### Maximum shift of a host atom, gap between filled and empty levels and outward shift of the neighbours for point defects in crystals that contain oxygen

We start from a table of 17 point defects in crystals that contain oxygen. For each one it gives the maximum shift of a host atom, gap between filled and empty levels and outward shift of the neighbours, as calculated with PBE in the unnamed plane-wave code.

\begin{tabular}{lrrrrr}
\hline
crystal & crystal structure & defect & max. shift of a host atom (Å) & gap between filled and empty levels (eV) & mean outward shift of neighbours (Å) \\
\hline
ScAlIn2O4 & P-3m1 & In-on-Sc antisite, cell of 32 atoms & 0.07 & 0.0 & 0.07 \\
SrCeO3 & P3m1 & Sr vacancy, −1.5\% biaxial strain in the (0001) plane, cell of 44 atoms & 0.23 & 0.0 & 0.10 \\
ScTaO4 & C2/c & Ta vacancy, cell of 23 atoms & 0.36 & 0.0 & 0.31 \\
Ti3O & P-31c & Ti vacancy, cell of 47 atoms & 0.09 & 0.0 & 0.07 \\
TiO2 & P4\_2/mnm & Ti vacancy, cell of 47 atoms & 0.44 & 0.0 & 0.20 \\
MgZn2Cd3O6 & P3m1 & O vacancy (site 3 of 6), cell of 35 atoms & 0.47 & 0.0 & -0.06 \\
Hf3GeO8 & C2 & Hf vacancy (site 1 of 2), cell of 23 atoms & 1.29 & 0.1 & -0.12 \\
Al2GaInO6 & Cm & Al vacancy (6-fold site), cell of 29 atoms & 0.52 & 0.1 & 0.31 \\
WMoO6 & P4mm & W-on-Mo antisite, cell of 32 atoms & 0.01 & 0.3 & 0.01 \\
Li2ZrTeO6 & R3 & Te vacancy, cell of 39 atoms & 0.57 & 0.3 & 0.38 \\
BaO & NiAs type & O vacancy, cell of 35 atoms & 0.09 & 0.4 & 0.09 \\
Li2TaNbO6 & R3 & O vacancy (site 2 of 2), cell of 39 atoms & 0.14 & 0.5 & 0.06 \\
Ba2ScSbO6 & P4/mmm & O vacancy (next to 2 Sb), cell of 39 atoms & 0.21 & 1.0 & 0.01 \\
Mg2GeSnO6 & R3 & O vacancy (site 2 of 2), cell of 39 atoms & 0.18 & 2.0 & 0.04 \\
ScAl2InO6 & R3 & Al-on-Sc antisite, cell of 40 atoms & 0.18 & 3.3 & -0.12 \\
ZrHf3O8 & I-42m & Zr-on-Hf antisite (site 2 of 2), cell of 48 atoms & 0.01 & 4.4 & 0.01 \\
SiO2 & P6\_322 & O vacancy (site 2 of 2), cell of 35 atoms & 0.36 & 5.3 & -0.36 \\
\hline
\end{tabular}

For this set, the maximum shift of a host atom and the gap between filled and empty levels appear to be unrelated.